The following table contains calculated values: the ionisation energy, electron affinity and band gap of 9 films that contain tin, obtained with LDA in GPAW.

\begin{tabular}{lrrrrr}
\hline
crystal & crystal structure & film & ionisation energy (eV) & electron affinity (eV) & band gap (eV) \\
\hline
ZrSnS4(110) & Imma & 5.1 Å & 6.2 & 5.30 & 0.86 \\
Cs2SnCl6(111) & Fm-3m & 5.8 Å & 7.0 & 4.16 & 2.82 \\
Si2GeSn(100) & Pmma & 8.0 Å, H-capped & 4.5 & 4.10 & 0.39 \\
SiGeSn2(11-20) & R3m & 8.4 Å, H-capped & 4.6 & 3.94 & 0.70 \\
Sr2TiSnO6(100) & I4/m & 11.1 Å & 6.6 & 3.91 & 2.70 \\
GeSn(11-20) & R-3m & 4.3 Å, H-capped & 5.1 & 3.63 & 1.44 \\
SiSn(100) & Pmma & 4.1 Å, H-capped & 5.0 & 3.32 & 1.73 \\
MgSnO3(0001) & R-3 & 18.6 Å & 6.3 & 3.31 & 3.01 \\
BaSnS2(010) & P2\_1/c & 11.9 Å & 3.9 & 2.23 & 1.68 \\
\hline
\end{tabular}

The band gap ranges from 0.39 eV for Si2GeSn(100) to 3.01 eV for MgSnO3(0001). A tendency can be seen in the table: a larger band gap mostly comes with a higher ionisation energy. An exception is SiSn(100). Its band gap of 1.73 eV exceeds the 0.86 eV of ZrSnS4(110), but its ionisation energy, 5.0 eV, is lower than that of ZrSnS4(110), 6.2 eV. Likewise, BaSnS2(010) has a larger band gap than SiGeSn2(11-20), 1.68 eV as opposed to 0.70 eV, but its ionisation energy of 3.9 eV is lower than that of SiGeSn2(11-20), which is 4.6 eV. Of the crystals in the table, 3 contain germanium. Their mean band gap is 0.84 eV, and that of the others 2.13 eV.